## Calculated formation energy, bulk modulus, Young's modulus and mean nearest-neighbour distance for crystals that contain nitrogen

The table below lists the formation energy, bulk modulus, Young's modulus and mean nearest-neighbour distance of 11 crystals that contain nitrogen. All values were calculated with PET-OMat-S in UPET 0.3.1.

```
crystal     structure  formation energy (eV/atom)  bulk modulus (GPa)  Young's modulus (GPa)  mean nearest-neighbour distance (Å)
TaCrN2           Imm2                     -0.8664                 353                  492.7                               2.1218
Al4GaB7N12       P3m1                     -0.9092                 256                  405.0                               1.6266
Ta3Nb2VN6         P-6                     -1.0741                 286                  391.1                               2.0736
ZrTi2WN4        P-3m1                     -1.1570                 264                  380.4                               2.1743
Sc3AlN4          Pmmm                     -1.7116                 205                  360.3                               2.1742
Sc4GaN5          I4/m                     -1.5497                 191                  311.0                               2.2229
AlIn4N5          C2/m                      0.0443                 167                  239.3                               2.2260
ZrTi2V2N5          Cm                     -1.4413                 246                  220.2                               2.0444
Zr4Al2CN        P-31m                     -0.9322                 124                  206.8                               2.4626
Al2PN              Cm                     -0.8435                 119                  167.3                               2.0294
Al2In3Sb4N        R3m                      0.0914                  44                   37.3                               2.5880
```

Among these crystals the Young's modulus is highest for TaCrN2 and lowest for Al2In3Sb4N, with values of 492.7 GPa and 37.3 GPa. Broadly, the bulk modulus follows the Young's modulus: a higher Young's modulus mostly goes with a higher bulk modulus. One exception is Sc4GaN5. Its Young's modulus is higher than that of ZrTi2V2N5 (311.0 GPa against 220.2 GPa), yet its bulk modulus is lower (191 GPa against 246 GPa).